Volume per atom and formation energy of crystals that contain hafnium

Below are the volume per atom and formation energy for 15 crystals that contain hafnium. I computed every value with rev-vdW-DF2 in CP2K.

```
crystal,structure,volume per atom (Å³),formation energy (eV/atom)
HfSiC2,P-6m2,13.0,0.34
HfSnTe4,P3m1,32.9,-0.46
HfPdTe4,P2/m,29.2,-0.57
HfInN2,P4/mmm,12.6,-0.76
HfSnTe2S2,Imma,28.1,-0.76
Hf4TaNb2C7,Cm,11.8,-0.98
HfTaSe4,P2/m,23.4,-1.10
HfSi5N8,I-4,10.6,-1.15
Hf3SnS8,P-4m2,21.1,-1.24
ZrHfTiSe6,R3,24.3,-1.29
ZrHf3Se8,C2/m,25.4,-1.40
Hf2SeSCl4,P4/mmm,30.9,-1.49
ZrHf2TiCl16,P1,26.3,-1.99
HfTiN2,Pmmn,10.6,-2.02
HfAg2MoF12,Cmmm,15.0,-2.54
```

HfSiC2 has the highest formation energy in the table (0.34 eV/atom), and HfAg2MoF12 has the lowest formation energy (-2.54 eV/atom). Sorting by the volume per atom does not bring the formation energy into any recognisable order. I split the table: the 3 crystals that contain titanium average -1.77 eV/atom in formation energy, the remaining ones -1.01 eV/atom.